The table below lists the net spin moment per atom and lattice parameter a of 6 crystals with the half-Heusler structure that contain silicon, all calculated with PBEsol in SIESTA.

| crystal | net moment per atom (μB) | a (Å) |
|---|---|---|
| TiVSi | 1.12 | 5.9535 |
| VPtSi | 0.33 | 5.7746 |
| HfCoSi | 0.20 | 5.7310 |
| NiMoSi | 0.43 | 5.5508 |
| VNiSi | 0.31 | 5.4299 |
| CoNiSi | 0.43 | 5.3017 |

The largest lattice parameter a in the table belongs to TiVSi, at 5.9535 Å, and the smallest to CoNiSi, at 5.3017 Å. Knowing the lattice parameter a of a crystal here tells us little about its net spin moment per atom.